### Calculated formation energy, density and volume per atom for crystals that contain tellurium

We calculated the formation energy, density and volume per atom of 15 crystals that contain tellurium with PBEsol, using VASP, and list them in the table.

| crystal | structure | formation energy (eV/atom) | density (g/cm³) | volume per atom (Å³) |
|---|---|---|---|---|
| LiScTeS | Pmm2 | -1.33 | 4.0 | 21.72 |
| YAsTeSe | R3m | -0.64 | 5.8 | 26.51 |
| MgZnTe2 | Pmn2_1 | -0.59 | 4.7 | 30.60 |
| ScCuTe2 | I-42d | -0.56 | 5.1 | 29.45 |
| SnPbTeSe | Pmm2 | -0.37 | 7.2 | 30.57 |
| GaIn6Te6Se | R3m | -0.29 | 6.8 | 27.93 |
| Ga2In6Te6SeS | P1 | -0.29 | 6.6 | 26.66 |
| BeCd2Te3 | P3m1 | -0.29 | 5.7 | 30.07 |
| Al2CuAgTe4 | P1 | -0.24 | 5.3 | 28.55 |
| Pb5TeSe4 | I-4m2 | -0.24 | 6.1 | 40.44 |
| ZnHg3Te2SeS | Cm | -0.23 | 7.4 | 28.94 |
| AuTe2I | Pmma | -0.18 | 8.0 | 29.87 |
| SbAsTe2S | Pm | -0.07 | 5.8 | 27.50 |
| AgBiTe2 | P4/mmm | -0.03 | 8.3 | 28.65 |
| Bi2AsTe3 | P-3m1 | -0.01 | 8.1 | 29.97 |

The formation energy and the density largely go together: a higher formation energy usually comes with a higher density. Not every pair fits, however. Compared with SnPbTeSe, Al2CuAgTe4 has the higher formation energy, -0.24 eV/atom against -0.37 eV/atom, and still its density of 5.3 g/cm³ is lower than the 7.2 g/cm³ of SnPbTeSe. The highest density belongs to AgBiTe2 (8.3 g/cm³) and the lowest to LiScTeS (4.0 g/cm³). These results say nothing about whether every crystal listed can be synthesised, and some are known only as computed structures.